**Screening of crystals of space group Pmmm: volume per atom, effective electron mass, band gap and effective hole mass**

For each of 6 crystals of space group Pmmm, the volume per atom, effective electron mass, band gap and effective hole mass given in the table were obtained from LDA calculations carried out with CP2K 2026.2.

```
crystal     volume per atom (Å³)  electron mass (mₑ)  band gap (eV)  hole mass (mₑ)
Y2InN3                    13.479                 0.1          0.538           0.314
Sc2AlInN4                 10.630                 0.3          0.692           0.396
Y2ScInN4                  12.864                 0.2          0.527           0.409
ZnCd2Br4F2                27.441                 0.3          1.459           1.011
SiGeSn6O16                10.859                 0.2          1.362           1.476
K4BrCl3                   25.279                 0.4          4.525           0.921
```

K4BrCl3 shows the largest band gap in the set, 4.525 eV, while the smallest band gap, 0.527 eV, is found for Y2ScInN4. In the majority of cases, the crystals of larger band gap are also those of larger effective electron mass.

An exception is Y2InN3. Its band gap (0.538 eV) is larger than that of Y2ScInN4 (0.527 eV), yet its effective electron mass, 0.1 mₑ, is smaller than the 0.2 mₑ of Y2ScInN4. Of the crystals in the table, 3 contain indium. Their band gap averages 0.586 eV, against 2.449 eV for the others.